### Substitution energy and maximum gap near the Fermi level across chlorine-doped crystals

Here we have 17 chlorine-doped crystals, and for each one the table lists the substitution energy and maximum gap near the Fermi level, which we calculated with r2SCAN in VASP.

| crystal | crystal structure | defect | substitution energy (eV) | max. gap near the Fermi level (eV) |
|---|---|---|---|---|
| Mg3Pb4Se4S3 | R3m | Cl-doped, cell of 42 atoms | −0.3 | 0.38 |
| ZnCu2GeS4 | Pmn2_1 | Cl-doped, cell of 32 atoms | 0.6 | 0.42 |
| BAs | zinc blende | Cl-doped, cell of 54 atoms | 4.4 | 0.55 |
| Zn2GaAgSe4 | I-42m | Cl-doped, cell of 32 atoms | 1.0 | 1.00 |
| SrGa2Te2Se2 | Cccm | Cl-doped, cell of 28 atoms | 0.2 | 1.39 |
| Na2Zn2O3 | P4_32_12 | Cl-doped, cell of 28 atoms | 2.3 | 1.73 |
| MgCr2O4 | I4_1/amd | Cl-doped, cell of 28 atoms | 4.7 | 1.90 |
| SiC | wurtzite | Cl-doped, cell of 36 atoms | 7.5 | 1.97 |
| CsO | Immm | Cl-doped, cell of 32 atoms | −0.4 | 2.29 |
| TaNbO5 | Pm | Cl-doped, cell of 28 atoms | 3.6 | 2.36 |
| ZnS | wurtzite | Cl-doped, cell of 36 atoms | 2.2 | 2.65 |
| ScAl2InO6 | P-3m1 | Cl-doped, cell of 40 atoms | 6.0 | 3.14 |
| SrHBr | P4/nmm | Cl-doped, cell of 48 atoms | −0.4 | 4.28 |
| BN | wurtzite | Cl-doped, cell of 72 atoms | 13.7 | 4.38 |
| KBr | CsCl type | Cl-doped, cell of 32 atoms | −0.2 | 4.81 |
| CaF2 | fluorite | Cl-doped, cell of 48 atoms | 3.5 | 7.09 |
| AlF3 | R-3c | Cl-doped, cell of 32 atoms | 4.1 | 7.11 |

So here the maximum gap near the Fermi level doesn't follow the substitution energy in any obvious way. Averaged over the 3 crystals that contain selenium, the substitution energy is 0.3 eV, while the others come to 3.7 eV. All defects here carry no charge. Their energies assume that atoms are exchanged with the pure elements.